This page collects the calculated density, maximum zone-centre phonon frequency without LO shift, minimum optical phonon frequency and volume per atom of 8 crystals of space group Pmm2 that contain sulfur, obtained with PET-MAD-S 1.6 in UPET.

\begin{tabular}{lrrrr}
\hline
crystal & density (g/cm³) & max. phonon at Γ, no LO shift (cm⁻¹) & min. optical phonon at Γ (cm⁻¹) & volume per atom (Å³) \\
\hline
CdGeCS & 5.31 & 709.45 & 95.6 & 17.907 \\
Zn4SeS3 & 4.46 & 327.35 & 70.2 & 20.336 \\
ZnCdSeS & 5.01 & 274.17 & 62.8 & 23.916 \\
TlCuSeS & 6.59 & 259.73 & 45.3 & 23.883 \\
Cd4SeS3 & 4.95 & 289.71 & 38.4 & 26.176 \\
CdHg3Te3S & 7.13 & 227.61 & 21.1 & 32.866 \\
Hg4SeS3 & 7.51 & 264.93 & 20.8 & 27.008 \\
Zr2CdPbS6 & 4.36 & 396.46 & -32.8 & 26.473 \\
\hline
\end{tabular}

On the whole, the density is lower where the maximum zone-centre phonon frequency without LO shift is higher. CdGeCS goes against this: its maximum zone-centre phonon frequency without LO shift is higher than that of Zn4SeS3 (709.45 cm⁻¹ against 327.35 cm⁻¹), yet its density is higher (5.31 g/cm³ against 4.46 g/cm³). Hg4SeS3 tops the table in density with 7.51 g/cm³, while Zr2CdPbS6 is at the bottom with 4.36 g/cm³. Down the group, the density rises step by step: Zn4SeS3 4.46 g/cm³, Cd4SeS3 4.95 g/cm³, Hg4SeS3 7.51 g/cm³. In this table a negative frequency denotes an imaginary mode. Its presence means the structure is unstable as given.